Calculated minimum direct gap and volume per atom of crystals of four elements

The table below lists the minimum direct gap and volume per atom of 8 crystals of four elements, all calculated with MN15 in VASP 6.6.1.

```
crystal             minimum direct gap (eV)  volume per atom (Å³)
CdCu2GeTe4 (I-42m)                     2.01                28.526
Cu2HgGeTe4 (I-42m)                     1.63                28.481
MgCu2GeTe4 (I-42m)                     2.37                28.475
ZnCu2GeTe4 (I-42m)                     1.88                27.303
AlCd2AgSe4 (I-42m)                     3.08                26.343
AlCd2AuSe4 (I-42m)                     2.55                26.127
LiAlCd2Se4 (I-42m)                     3.82                25.688
Ga2Cu2Te3S (C2)                        2.90                24.973
```

The volume per atom is largest for CdCu2GeTe4, at 28.526 Å³, and smallest for Ga2Cu2Te3S, at 24.973 Å³. On the whole, the minimum direct gap falls as the volume per atom rises: where the volume per atom is larger, the minimum direct gap is usually smaller.

Contrary to this tendency, CdCu2GeTe4 has a larger volume per atom than Cu2HgGeTe4 (28.526 Å³ against 28.481 Å³), while its minimum direct gap is larger (2.01 eV against 1.63 eV). For the 4 crystals in the table that contain germanium, the volume per atom averages 28.196 Å³. The other crystals have a mean volume per atom of 25.783 Å³.